Below are 10 crystals of three elements with their effective hole mass and minimum direct gap. The values come from LDA calculations in SIESTA. The crystal structures had previously been relaxed with r2SCAN+D3(BJ).

| crystal | hole mass (mₑ) | minimum direct gap (eV) |
|---|---|---|
| HfSn4Se10 (P-3m1) | 0.735 | 0.89 |
| W4Se7S (R3m) | 0.835 | 1.51 |
| ZnSn3O4 (I4mm) | 1.022 | 1.94 |
| W5Se4S6 (Cm) | 0.741 | 1.39 |
| Hf2Se3S (Pm) | 0.254 | 0.68 |
| Sb4Se3S3 (Pm) | 0.980 | 0.92 |
| W3MoS8 (P-6m2) | 0.693 | 1.50 |
| Mo4Se7S (Pm) | 0.917 | 1.21 |
| Ga2InSe3 (Cm) | 0.159 | 0.48 |
| GaInS2 (P3m1) | 0.385 | 0.92 |

At 1.022 mₑ, the effective hole mass of ZnSn3O4 is the largest in the table. That of Ga2InSe3, 0.159 mₑ, is the smallest. The effective hole mass and the minimum direct gap tend to rise together. Sb4Se3S3 and W3MoS8 go against this: Sb4Se3S3 has the larger effective hole mass (0.980 mₑ against 0.693 mₑ), yet its minimum direct gap is smaller (0.92 eV against 1.50 eV).